### Table of densities of states near the Fermi level for crystals of three elements

The values in the table are computed ones: the densities of states near the Fermi level of 15 crystals of three elements, from SCAN runs in VASP 6.6.1. We did not relax the structures with the same method. They had been relaxed with r2SCAN before these calculations. We list the mean atomic mass as well, but it is fixed by the formula and not computed in these runs.

| crystal | structure | mean atomic mass (u) | DOS within 0.2 eV of the Fermi level (states/eV per atom) |
|---|---|---|---|
| In5As4N | R3m | 89 | 0.075 |
| Si3GeC2 | P3m1 | 30 | 0.160 |
| CoNiSi4 | R-3m | 38 | 0.168 |
| GeSnP2 | I-42d | 63 | 0.214 |
| Cu3Ag3Sn2 | R3m | 94 | 0.216 |
| PdPtSi2 | P2_1/m | 89 | 0.232 |
| CuAg2Sn | P2_1/m | 99 | 0.244 |
| AlCu2Ag | R3m | 65 | 0.261 |
| MnFeP | P-62m | 47 | 0.290 |
| Sr2MoO4 | I4/mmm | 48 | 0.337 |
| ZrGaNi | P-62m | 73 | 0.339 |
| TaNbN | P31m | 96 | 0.345 |
| Al3Cu2Rh | Fmm2 | 52 | 0.355 |
| Ti5CN4 | I4/m | 31 | 0.385 |
| Al2CuRu | Cmme | 55 | 0.469 |

- The density of states near the Fermi level spans the range from 0.075 states/eV per atom for In5As4N to 0.469 states/eV per atom for Al2CuRu.
- The mean atomic mass does not follow the density of states near the Fermi level in any clear way across these crystals.
- A similar density of states near the Fermi level does not mean a similar mean atomic mass. GeSnP2 and Cu3Ag3Sn2 have 0.214 states/eV per atom and 0.216 states/eV per atom for the density of states near the Fermi level, but 63 u and 94 u for the mean atomic mass.